The table below lists the band gaps of 11 crystals of space group P3m1, which I calculated with r2SCAN in GPAW 26.7.0. Before these runs, the structures had already been relaxed with PBE+D3(BJ). The mean atomic mass was not a result of the calculations but followed from the formula.

```
crystal,band gap (eV),mean atomic mass (u)
Ti3MoSeS7,0.00,45.2
SiSeS,0.91,46.4
Zn3In2S6,0.37,56.2
Zr2SeS3,0.68,59.6
ZrSnSeS3,0.76,64.2
TiTaTeS3,0.00,75.4
NbReTeS3,0.00,83.8
GaInSe2,0.77,85.6
ReWTeS3,0.00,99.0
W2Se3S,0.92,106.1
Re2Te2SeS,0.00,123.1
```

A close pair in band gap was SiSeS and W2Se3S, at 0.91 eV and 0.92 eV. Their mean atomic mass was not close at all: 46.4 u and 106.1 u. There was no clear trend between the band gap and the mean atomic mass in this set. Averaged over the 4 crystals that contain tellurium, the band gap was 0.00 eV. For the others the mean was 0.63 eV.